I ran MACE-MPA-0 calculations in MACE for 19 crystals that contain ruthenium, and the table gives the formation energy, volume per atom and density that came out of them. Unlike the other columns, the mean atomic mass follows from the formula alone.

| crystal | structure | formation energy (eV/atom) | volume per atom (Å³) | density (g/cm³) | mean atomic mass (u) |
|---|---|---|---|---|---|
| Co2NiRu2Si10 | R3m | -0.38 | 13.92 | 5.2 | 44 |
| SrRuO3 | P4/mmm | -1.89 | 12.62 | 6.2 | 47 |
| CaLaRu2O6 | Fm-3m | -1.96 | 12.48 | 6.3 | 48 |
| Ru2Si5 | P4/mmm | -0.27 | 14.87 | 5.5 | 49 |
| Al2Ru | Fddd | -0.67 | 13.83 | 6.2 | 52 |
| BaSrRu2O6 | Pmma | -1.88 | 12.99 | 6.7 | 52 |
| LuRuB4 | Pbam | -0.66 | 9.87 | 9.0 | 53 |
| Sr2HfRuO6 | P4/mcc | -2.72 | 13.34 | 6.9 | 55 |
| RbRu2BiO6 | P4/mmm | -1.18 | 12.79 | 7.7 | 59 |
| SrHfRuPbO6 | Pmmm | -2.29 | 13.51 | 8.2 | 67 |
| Ni3Ru5Si2Ge2 | Pm | -0.30 | 12.75 | 9.6 | 74 |
| Ni2Pt2RuSi4 | P3m1 | -0.28 | 14.89 | 8.9 | 80 |
| CoNiPdRu | Pmmm | 0.21 | 12.95 | 10.4 | 81 |
| Pt2Ru2Si3Ge | Pm | -0.59 | 14.90 | 10.4 | 94 |
| RhRu | R-3m | 0.07 | 14.07 | 12.0 | 102 |
| TaAlAgRu | F-43m | -0.10 | 15.81 | 10.9 | 104 |
| AgRu | R-3m | 0.54 | 15.61 | 11.1 | 104 |
| AgRu | NiAs type | 0.54 | 15.60 | 11.1 | 104 |
| CoNiIr2Ru4 | P4/mmm | 0.07 | 13.37 | 14.1 | 113 |

Crystals with a higher formation energy mostly have a higher mean atomic mass as well. Compare Co2NiRu2Si10 with SrHfRuPbO6. Although Co2NiRu2Si10 has the higher formation energy, -0.38 eV/atom against -2.29 eV/atom, its mean atomic mass of 44 u is lower than that of SrHfRuPbO6, 67 u. The same kind of exception occurs with Ru2Si5 and RbRu2BiO6. Although Ru2Si5 has a higher formation energy (-0.27 eV/atom, versus -1.18 eV/atom for RbRu2BiO6), its mean atomic mass is lower, namely 49 u versus 59 u. If I take the 4 crystals that contain strontium, their formation energies average -2.19 eV/atom. For the rest of the table the average is -0.33 eV/atom.